## Volume per atom and density across crystals that contain copper, calculated values

The volume per atom and density of 14 crystals that contain copper are tabulated below. I obtained them from calculations with PET-OMat-S, carried out in UPET 0.3.1. Mean atomic masses are taken from the formulas, not from the calculations.

```
crystal             mean atomic mass (u)  volume per atom (Å³)  density (g/cm³)
Mg7CuO8 (P2/m)                        23                  9.67             3.88
CdCu7O8 (P3m1)                        43                 12.15             5.85
TiNb2NiCu6 (P4mm)                     67                 13.56             8.25
GaInCo2Cu2 (P-6m2)                    72                 13.56             8.77
Pr2CuO4 (I4/mmm)                      58                 14.22             6.83
CuGe (P2_13)                          68                 15.23             7.42
InCuPt2 (P4/mmm)                     142                 15.83            14.91
K2CuF4 (I4/mmm)                       31                 15.92             3.25
Ta3Cu (Cu3Au type)                   152                 16.85            14.94
FeCu6GeS8 (F-43m)                     48                 17.95             4.43
BaCu4As2 (R-3m)                       77                 18.18             7.07
CeZnCuP2 (P3m1)                       66                 18.60             5.91
Cd3Cu3P4 (P-42m)                      65                 19.68             5.50
CuSbTe2 (R3m)                        110                 32.28             5.66
```

I see a tendency for the density to follow the mean atomic mass: where the mean atomic mass is higher, the density is mostly higher too. I find that CuSbTe2 and TiNb2NiCu6 break the tendency. CuSbTe2 has the higher mean atomic mass (110 u to 67 u), while its density, 5.66 g/cm³, is lower than that of TiNb2NiCu6, 8.25 g/cm³. I attribute the lower density of CuSbTe2 to volume per atom alone. At 32.28 Å³ against 13.56 Å³ for TiNb2NiCu6, the extra room more than offsets the heavier atoms. These results say nothing about whether each crystal can be made. Some of the listed ones exist only on paper.